Calculated band gaps of crystals of space group P-3m1

Using the unnamed code with HSE03, the band gaps were computed for 6 crystals of space group P-3m1. The table below summarises the results. These calculations were based on structures that had earlier been relaxed with PBE+D3(BJ). The mean atomic mass was determined from the chemical formula and not from the calculations.

| crystal | mean atomic mass (u) | band gap (eV) |
|---|---|---|
| In2SeS2 | 74.55 | 0.000 |
| WSeS | 98.29 | 1.077 |
| Al2SeS2 | 39.41 | 1.119 |
| Sc2SeS2 | 46.60 | 1.612 |
| Y2SeS2 | 64.18 | 2.020 |
| NiO2 | 30.23 | 2.134 |

On the whole, where the mean atomic mass was higher, the band gap was smaller. Compared with Al2SeS2, Y2SeS2 had a higher mean atomic mass, 64.18 u against 39.41 u, and yet a larger band gap, 2.020 eV against 1.119 eV, contrary to the tendency.